Using the chgnet package at the CHGNet 0.3.0+D3(BJ) level, the mean nearest-neighbour distance and surface energy were worked out for 7 films that contain aluminium, as the table shows.

```
crystal            crystal structure   film  mean nearest-neighbour distance (Å)  surface energy (J/m²)
Ga3AlAs4(11-20)                 P3m1  4.1 Å                                 2.42                  0.538
AlSb(110)                zinc blende  6.6 Å                                 2.62                  0.542
Al2Ga2SbAsP2(010)                 Cm  8.0 Å                                 2.38                  0.615
Al4GaAs5(100)                   Imm2  8.0 Å                                 2.42                  0.644
AlP(10-10)                  wurtzite  6.7 Å                                 2.34                  0.739
Al2GaAsP2(11-20)                P3m1  5.9 Å                                 2.35                  0.747
TaAlO4(001)                     P2/c  4.9 Å                                 1.84                  1.283
```

No crystal in the table exceeded the mean nearest-neighbour distance of AlSb(110), which came to 2.62 Å, and none fell below the 1.84 Å of TaAlO4(001). Crystals with a higher surface energy mostly had a smaller mean nearest-neighbour distance. One exception was AlSb(110) compared with Ga3AlAs4(11-20). Its surface energy was higher, at 0.542 J/m² versus 0.538 J/m², but its mean nearest-neighbour distance, at 2.62 Å, was larger than the 2.42 Å of Ga3AlAs4(11-20).